The table lists band gap, lattice thermal conductivity at 300 K and minimum optical phonon frequency for 6 crystals that contain indium, calculated at the PBEsol level with the unnamed code.

```
crystal            band gap (eV)  lattice thermal conductivity at 300 K (W/(m K))  min. optical phonon at Γ (cm⁻¹)
AlGa2InAs4 (P3m1)          0.214                                               16                               39
Al2In3Sb5 (I-4m2)          0.271                                                9                               34
Al2In3As5 (I-4m2)          0.345                                               13                               44
GaInSbAs (Pmc2_1)          0.000                                               10                               30
Zn2GaIn3O8 (R-3m)          1.403                                               13                               77
Ga5InSb6 (P3m1)            0.000                                               11                               26
```

- The mean band gap is 0.090 eV for the 3 crystals that contain antimony and 0.654 eV for all others.
- Minimum optical phonon frequency and band gap tend to increase together across the table.
- An exception is AlGa2InAs4: its minimum optical phonon frequency is higher than that of Al2In3Sb5 (39 cm⁻¹ against 34 cm⁻¹), yet its band gap is smaller (0.214 eV against 0.271 eV).